This table gives the maximum shift of a host atom and maximum atomic spin moment of 9 point defects in crystals that contain aluminium as calculated with PBEsol in GPAW 26.7.0.

```
crystal     crystal structure                                                                   defect  max. shift of a host atom (Å)  max. spin moment of an atom (μB)
AlInP2                    R3m                      P vacancy (next to 3 Al and 1 In), cell of 27 atoms                           0.88                              0.05
Al3Ga4As7                 R3m                               Ga vacancy (site 3 of 4), cell of 41 atoms                           0.31                              0.10
AlGa5Se3S3                  –  Se-on-Ga antisite (next to 1 Al, 2 S and 1 Se), sheet, cell of 36 atoms                           0.62                              0.11
Al5InN6                    R3                               Al vacancy (site 2 of 3), cell of 23 atoms                           0.21                              0.28
YAl3O6                     R3                                              Y vacancy, cell of 39 atoms                           0.18                              0.29
NaAlSi2O6                C2/c                                             Al vacancy, cell of 39 atoms                           0.27                              0.32
TiAlCo4                 F-43m                                      Co-on-Al antisite, cell of 24 atoms                           0.10                              1.33
MnAlGe                 P4/nmm                                             Al vacancy, cell of 23 atoms                           0.13                              1.86
AlFe3                   Fm-3m                                      Fe-on-Al antisite, cell of 32 atoms                           0.06                              2.33
```

In most pairs of crystals, the one with the larger maximum atomic spin moment has the smaller maximum shift of a host atom. Compare the Se-on-Ga antisite in AlGa5Se3S3 with the Ga vacancy in Al3Ga4As7: although the Se-on-Ga antisite in AlGa5Se3S3 has the larger maximum atomic spin moment, 0.11 μB as opposed to 0.10 μB, its maximum shift of a host atom (0.62 Å) is larger than that of the Ga vacancy in Al3Ga4As7 (0.31 Å).